## Results for crystals of space group Cm: effective electron mass and band gap

The table below lists the effective electron mass and band gap of 13 crystals of space group Cm, as they were calculated with revTPSS in VASP 6.6.1. The calculations started from structures that had already been relaxed with PBE. Unlike the other columns, the mean atomic mass was not calculated but taken from the chemical formula.

| crystal | electron mass (mₑ) | band gap (eV) | mean atomic mass (u) |
|---|---|---|---|
| Ga2Cd3SnO8 | 0.126 | 0.413 | 52 |
| Si9Ge5 | 0.249 | 0.507 | 44 |
| Cs4Te5Se | 0.422 | 0.603 | 125 |
| AlGaCd3SnO8 | 0.168 | 0.623 | 49 |
| Al2Cd3SnO8 | 0.201 | 0.737 | 46 |
| Cs4TeSe5 | 0.531 | 0.929 | 105 |
| MgGe2PbN4 | 0.556 | 1.242 | 54 |
| Pb6Se5S | 0.248 | 1.317 | 139 |
| Sc2AlInN4 | 0.503 | 1.331 | 36 |
| MnSiCO | 1.251 | 1.341 | 28 |
| HfSi3Ge2N8 | 0.286 | 1.484 | 37 |
| ScAl2InN4 | 0.543 | 2.206 | 34 |
| Sc2SiGeO7 | 2.250 | 4.598 | 28 |

As a tendency, the effective electron mass increased along with the band gap across the table. This did not hold for HfSi3Ge2N8 and MgGe2PbN4. The band gap of HfSi3Ge2N8 was larger (1.484 eV against 1.242 eV), while its effective electron mass was smaller (0.286 mₑ against 0.556 mₑ). For Pb6Se5S and MnSiCO, the band gap was almost the same (1.317 eV and 1.341 eV), while the effective electron mass was not (0.248 mₑ and 1.251 mₑ). Averaged over the 3 crystals that contain scandium, the band gap came to 2.712 eV, against 0.920 eV for the remaining crystals.